# Calculated formation energy and volume per atom of crystals that contain vanadium

The following table gives the formation energy and volume per atom of 9 crystals that contain vanadium, as calculated in the unnamed code with HSE06.

```
crystal                   formation energy (eV/atom)  volume per atom (Å³)
TiVSi2Ge2 (F222)                               −0.40                 13.98
V3Rh5 (Amm2)                                   −0.46                 13.18
VIr3 (Cu3Au type)                              −0.60                 13.61
HfTaVC3 (Imm2)                                 −0.71                 10.75
VMoN2 (P312)                                   −0.75                  9.07
VB (Cmcm)                                      −1.00                  8.80
V2O5 (C2/c)                                    −2.26                 10.22
SrVO3 (cubic perovskite)                       −2.78                 11.05
TiVO4 (Pnc2)                                   −2.86                  9.82
```

At the upper end of the formation energy values is TiVSi2Ge2, with −0.40 eV/atom. At the lower end is TiVO4, with −2.86 eV/atom. In most cases, a larger volume per atom goes together with a higher formation energy.

Compare SrVO3 and VMoN2: the volume per atom is larger for SrVO3 (11.05 Å³ as opposed to 9.07 Å³), yet the formation energy of SrVO3 is lower, at −2.78 eV/atom against −0.75 eV/atom. Of the crystals in the table, 3 contain oxygen. Their mean formation energy is −2.63 eV/atom, while the remaining crystals average −0.65 eV/atom.